### Crystals that contain platinum: density and volume per atom

In this example, 19 crystals that contain platinum are compared. Their density and volume per atom were calculated with EAM, using LAMMPS 22 Jul 2025. No calculation is needed for the mean atomic mass, since it follows from the formula of each crystal.

| crystal | structure | density (g/cm³) | volume per atom (Å³) | mean atomic mass (u) |
|---|---|---|---|---|
| AuPt4 | R-3m | 20.9 | 15.5 | 195 |
| TiAu3Pt5 | Imm2 | 18.7 | 15.9 | 179 |
| Ta6PdPt | P4/mmm | 16.1 | 17.9 | 173 |
| PdPt3 | Cmmm | 19.3 | 14.9 | 173 |
| CuPt3 | Cmmm | 19.3 | 13.9 | 162 |
| TiPt3 | Cu3Au type | 17.0 | 15.5 | 158 |
| Ta8Ni3Pt | P422 | 15.7 | 16.0 | 152 |
| FeCuPt2 | Pmmm | 16.5 | 12.8 | 127 |
| CoNiPt2 | Cmmm | 16.5 | 12.8 | 127 |
| Co3Pt3Mo2 | P-4m2 | 14.4 | 13.7 | 119 |
| FeCo3Pt3Mo | Pmm2 | 14.6 | 13.0 | 114 |
| Ni2PdPt | P2/m | 13.6 | 12.8 | 105 |
| Co5Ni2Pt3 | P3m1 | 13.3 | 12.5 | 100 |
| AlCuPt | half-Heusler | 10.3 | 15.3 | 95 |
| Fe2NiPt | Cmmm | 12.9 | 11.8 | 91 |
| Ni5Pt | Pmmm | 12.0 | 11.3 | 81 |
| Fe3CoNiPt | Amm2 | 11.4 | 11.6 | 80 |
| Co6NiPt | Pmm2 | 11.1 | 11.4 | 76 |
| CoNi6Pt | R-3m | 11.2 | 11.2 | 76 |

- Of all crystals in the table, AuPt4 has the highest density, 20.9 g/cm³, while AlCuPt has the lowest density, 10.3 g/cm³.
- A higher mean atomic mass mostly goes with a higher density in this table, but not in every case.
- The trend does not hold everywhere. Compared with Fe3CoNiPt, AlCuPt has a higher mean atomic mass (95 u against 80 u), but its density is lower (10.3 g/cm³ against 11.4 g/cm³).
- Heavier atoms are found in AlCuPt than in Fe3CoNiPt, and still AlCuPt has the lower density. The larger volume per atom accounts for this: 15.3 Å³ in AlCuPt, against 11.6 Å³ in Fe3CoNiPt.
- A second case of this kind is given by Ta6PdPt and TiPt3. The mean atomic mass is 173 u for Ta6PdPt and 158 u for TiPt3, so it is higher for Ta6PdPt. The density, however, is 16.1 g/cm³ for Ta6PdPt and 17.0 g/cm³ for TiPt3, which means that it is lower for Ta6PdPt.
- Density is mean atomic mass divided by volume per atom. Ta6PdPt has the heavier atoms, but its volume per atom of 17.9 Å³ exceeds the 15.5 Å³ of TiPt3, and this makes Ta6PdPt the less dense crystal.